# Calculated volume per atom, density and density of states near the Fermi level for crystals that contain vanadium

Calculated with vdW-DF-cx in VASP, the volume per atom, density and density of states near the Fermi level of 10 crystals that contain vanadium are listed here. Unlike the other columns, mean atomic mass is taken from the formula, not calculated.

| crystal | mean atomic mass (u) | volume per atom (Å³) | density (g/cm³) | DOS within 0.2 eV of the Fermi level (states/eV per atom) |
|---|---|---|---|---|
| VPt2 (Immm) | 147.03 | 14.279 | 17.1 | 0.689 |
| VC (rock salt) | 31.48 | 8.846 | 5.9 | 0.563 |
| V2AlC (P6_3/mmc) | 35.22 | 11.772 | 5.0 | 0.560 |
| VCo2Si (Heusler) | 49.22 | 11.042 | 7.4 | 1.230 |
| HfNbV2N4 (P-6m2) | 53.66 | 9.712 | 9.2 | 0.264 |
| VB2 (P6/mmm) | 24.19 | 7.777 | 5.2 | 0.402 |
| V2Pd (P4/nmm) | 69.43 | 13.560 | 8.5 | 0.884 |
| Ta3VC4 (Pmmm) | 80.23 | 10.603 | 12.6 | 0.396 |
| V2CoNi2Si4 (P3m1) | 43.39 | 13.325 | 5.4 | 0.603 |
| VN (P-62m) | 32.47 | 9.116 | 5.9 | 0.281 |

Volume per atom ranges from 7.777 Å³ for VB2 to 14.279 Å³ for VPt2. As a rule, though not in every case, the crystals with a higher mean atomic mass also have a larger volume per atom. The tendency fails for HfNbV2N4 and V2AlC: mean atomic mass 53.66 u against 35.22 u, volume per atom 9.712 Å³ against 11.772 Å³. The crystal with the higher mean atomic mass, HfNbV2N4, has the smaller volume per atom.